# Cadmium vacancies: maximum shift of a host atom and defect formation energy

Listed here are 13 cadmium vacancies with their maximum shift of a host atom and defect formation energy, as calculated with PET-OMat-S in UPET.

```
crystal     crystal structure                                      defect  max. shift of a host atom (Å)  defect formation energy (eV)
Al4Cd                    R-3m                Cd vacancy, cell of 34 atoms                           0.09                          −0.1
Cd2SeS                     Pm  Cd vacancy (site 2 of 8), cell of 31 atoms                           0.10                           3.6
ZnCd6S7                    R3  Cd vacancy (site 2 of 2), cell of 27 atoms                           0.10                           4.0
ZnCd2SeS2                P3m1  Cd vacancy (site 1 of 4), cell of 35 atoms                           0.11                           3.5
MgZnCdO3                 P3m1                Cd vacancy, cell of 23 atoms                           0.12                           3.3
CdZnS2                   P3m1  Cd vacancy (site 3 of 4), cell of 47 atoms                           0.18                           3.4
Li2CdAu               Heusler                Cd vacancy, cell of 31 atoms                           0.21                           0.5
Mg2ZnCdO4                P3m1                Cd vacancy, cell of 31 atoms                           0.22                           4.5
ZnCdSe2                  P3m1  Cd vacancy (site 1 of 2), cell of 31 atoms                           0.23                           2.7
ZnCd5Se6                   R3  Cd vacancy (site 3 of 3), cell of 23 atoms                           0.35                           3.3
Al8Cd2NiPt               P2/m  Cd vacancy (site 2 of 2), cell of 23 atoms                           0.59                           0.2
Cd2AgCCl                 P4mm                Cd vacancy, cell of 29 atoms                           0.67                           1.5
CdO                  wurtzite                Cd vacancy, cell of 35 atoms                           0.87                           4.9
```

Knowing the defect formation energy of a crystal in this table tells little about its maximum shift of a host atom. Taking only the 4 crystals that contain sulfur, I get a mean maximum shift of a host atom of 0.12 Å. For the rest the mean is 0.37 Å. The maximum shift of a host atom ranges from 0.09 Å for the Cd vacancy in Al4Cd to 0.87 Å for the Cd vacancy in CdO. The defect energies are for neutral defects, with atoms exchanged with the pure elements.